# Computed maximum shift of a host atom and gap between filled and empty levels for a set of selenium vacancies

Calculated values of maximum shift of a host atom and gap between filled and empty levels are given for 10 selenium vacancies. All calculations were carried out in the unnamed code at the r2SCAN level.

| crystal | crystal structure | defect | max. shift of a host atom (Å) | gap between filled and empty levels (eV) |
|---|---|---|---|---|
| Cd4SeS3 | Pmm2 | Se vacancy, cell of 31 atoms | 0.73 | 1.6 |
| PbSe | rock salt | Se vacancy, cell of 31 atoms | 0.07 | 0.0 |
| Mg2SnPbSe4 | Pmm2 | Se vacancy (site 2 of 4), cell of 31 atoms | 0.41 | 0.6 |
| Zn2Cd3TeSe4 | Imm2 | Se vacancy (next to 3 Cd and 1 Zn), cell of 29 atoms | 0.74 | 1.3 |
| InSbSe3 | – | Se vacancy (next to 3 Sb), sheet, cell of 34 atoms | 0.25 | 0.7 |
| Hf3Se2S4 | – | Se vacancy, sheet, cell of 26 atoms | 0.32 | 0.0 |
| SrAgBiSe3 | P2_1/m | Se vacancy (next to 1 Ag, 2 Bi and 3 Sr), cell of 23 atoms | 0.58 | 1.4 |
| Pb7Se2S5 | C2/m | Se vacancy, cell of 27 atoms | 0.13 | 0.5 |
| VSeO4 | P2_1/c | Se vacancy, cell of 47 atoms | 0.32 | 0.2 |
| Li2In2SeS3 | C2 | Se vacancy, cell of 47 atoms | 0.56 | 2.5 |

Of all entries, the Se vacancy in Zn2Cd3TeSe4 has the largest maximum shift of a host atom, at 0.74 Å, and the Se vacancy in PbSe the smallest, at 0.07 Å. The gap between filled and empty levels and the maximum shift of a host atom largely increase together: the larger the maximum shift of a host atom, the larger the gap between filled and empty levels in most cases. Against this tendency, the gap between filled and empty levels of the Se vacancy in Zn2Cd3TeSe4 (1.3 eV) is smaller than that of the Se vacancy in Li2In2SeS3 (2.5 eV), even though the maximum shift of a host atom of the Se vacancy in Zn2Cd3TeSe4 (0.74 Å) is larger than that of the Se vacancy in Li2In2SeS3 (0.56 Å). The average maximum shift of a host atom differs between the 3 crystals that contain lead (0.20 Å) and the rest of the table (0.50 Å).